Computed density of states near the Fermi level and maximum atomic spin moment: crystals of space group P4/mmm that contain oxygen

In the table, 16 crystals of space group P4/mmm that contain oxygen are given with their density of states near the Fermi level and maximum atomic spin moment, which were obtained from PBEsol calculations in GPAW. Prior to these calculations, the structures were relaxed with PBE. The mean atomic mass is derived from the formula of each crystal rather than calculated.

| crystal | mean atomic mass (u) | DOS within 0.2 eV of the Fermi level (states/eV per atom) | max. spin moment of an atom (μB) |
|---|---|---|---|
| SrFeNO2 | 37.89 | 0.44 | 2.06 |
| NaNb2FeO6 | 36.06 | 0.60 | 3.17 |
| CaFe2PbO6 | 45.50 | 0.23 | 2.89 |
| Ba2NbRuO6 | 56.46 | 0.31 | 0.79 |
| Lu2VCrO6 | 54.89 | 0.35 | 2.41 |
| CaCoO2 | 32.75 | 0.74 | 1.75 |
| SrRuNO2 | 46.94 | 0.67 | 0.29 |
| Ba2TaFeO6 | 60.74 | 0.23 | 3.48 |
| ScTi2AlO6 | 26.37 | 0.70 | 0.96 |
| La2VCrO6 | 47.68 | 0.37 | 2.48 |
| Ba2TaRuO6 | 65.27 | 0.31 | 0.77 |
| Sr2ZrRuO6 | 46.35 | 0.31 | 1.36 |
| Ba2RuSnO6 | 59.04 | 0.35 | 1.43 |
| CrMoO6 | 30.49 | 0.53 | 0.00 |
| NbRuPb2O6 | 70.44 | 0.33 | 0.73 |
| Sr2RuSnO6 | 49.10 | 0.37 | 1.07 |

- The maximum atomic spin moment of Ba2TaFeO6, 3.48 μB, is the largest value in the table. At the other end, 0.00 μB is obtained for CrMoO6.
- The maximum atomic spin moment cannot be told from the density of states near the Fermi level here, since no clear relation between the two is found.
- Among the listed crystals, 4 contain iron. Their mean maximum atomic spin moment is 2.90 μB, against 1.17 μB for the others.